For 10 point defects in crystals that contain tungsten, the distance to the site's neighbours and change in volume per atom were calculated with PET-OMat-S+D3(BJ) using UPET 0.3.1, and the results are collected in the table below.

```
crystal,crystal structure,defect,mean distance to neighbours (Å),change in volume (%)
WMoSe3S,P3m1,"V-doped, cell of 24 atoms",2.423,-0.77
WSeS,P-6m2,"Br-doped, cell of 24 atoms",2.583,-0.09
CrWSe2S2,P3m1,"Sb-doped, −2% biaxial strain in the (0001) plane, cell of 24 atoms",2.646,2.04
W2Mo2Se3S5,P3m1,"Sb-doped, cell of 36 atoms",2.606,2.21
WMoSeS3,P3m1,16.7% Bi,2.969,4.91
W2Se3S,Pmn2_1,16.7% Sb,2.782,2.68
WS2,P6_3/mmc,25% Ga,2.389,1.26
W3MoSe4S4,P3m1,"As-doped, cell of 36 atoms",2.566,0.18
WMo3Se5S3,P3m1,"As-doped, cell of 36 atoms",2.563,-0.05
W2Mo2Se7S,Cm,"I-doped, cell of 24 atoms",2.718,1.88
```

The largest change in volume per atom here is that of WMoSeS3 with 16.7% Bi, 4.91 %, and the smallest is found for V-doped WMoSe3S, −0.77 %. On the whole, the change in volume per atom is larger where the distance to the site's neighbours is larger. Br-doped WSeS and WS2 with 25% Ga go against this tendency. The distance to the site's neighbours is larger for Br-doped WSeS (2.583 Å) than for WS2 with 25% Ga (2.389 Å), whereas the change in volume per atom of Br-doped WSeS, −0.09 %, is smaller than that of WS2 with 25% Ga, 1.26 %. A further exception is I-doped W2Mo2Se7S compared with Sb-doped W2Mo2Se3S5: I-doped W2Mo2Se7S has the larger distance to the site's neighbours (2.718 Å against 2.606 Å), yet its change in volume per atom is smaller (1.88 % against 2.21 %). Compare Br-doped WSeS and Sb-doped W2Mo2Se3S5. Their distances to the site's neighbours are close, 2.583 Å and 2.606 Å, yet their changes in volume per atom are not: −0.09 % for Br-doped WSeS against 2.21 % for Sb-doped W2Mo2Se3S5.